## Calculated volume per atom, density and maximum atomic spin moment for crystals of three elements

Calculated values of volume per atom, density and maximum atomic spin moment for 7 crystals of three elements follow. Method: PBE, program: VASP 6.6.1. Mean atomic mass comes from the formula, not from the calculations.

<table>
<tr><th>crystal</th><th>volume per atom (Å³)</th><th>density (g/cm³)</th><th>max. spin moment of an atom (μB)</th><th>mean atomic mass (u)</th></tr>
<tr><td>MgCoO2 (Pmmm)</td><td>9.488</td><td>5.0</td><td>2.37</td><td>28.81</td></tr>
<tr><td>VW3Si5 (Imm2)</td><td>13.938</td><td>9.8</td><td>0.83</td><td>82.54</td></tr>
<tr><td>MnNiO2 (P3m1)</td><td>10.028</td><td>6.0</td><td>4.32</td><td>36.41</td></tr>
<tr><td>FeNi7Pt6 (P4/mmm)</td><td>13.122</td><td>14.8</td><td>2.90</td><td>116.94</td></tr>
<tr><td>CoSnO2 (Pmmm)</td><td>12.751</td><td>6.8</td><td>2.16</td><td>52.41</td></tr>
<tr><td>MnFe2Co9 (P4/mmm)</td><td>11.120</td><td>8.7</td><td>2.59</td><td>58.09</td></tr>
<tr><td>LiMnF4 (I4_1/amd)</td><td>11.708</td><td>3.3</td><td>3.67</td><td>22.98</td></tr>
</table>

VW3Si5 has the largest volume per atom in the table, 13.938 Å³, and MgCoO2 the smallest, 9.488 Å³. Where the mean atomic mass is higher, the volume per atom is usually larger too. Counterexample: MnNiO2, mean atomic mass 36.41 u, volume per atom 10.028 Å³, against LiMnF4, mean atomic mass 22.98 u, volume per atom 11.708 Å³. The mean atomic mass is higher for MnNiO2, the volume per atom smaller. Averaged over the 3 crystals that contain oxygen, the volume per atom is 10.756 Å³. The remaining entries average 12.472 Å³.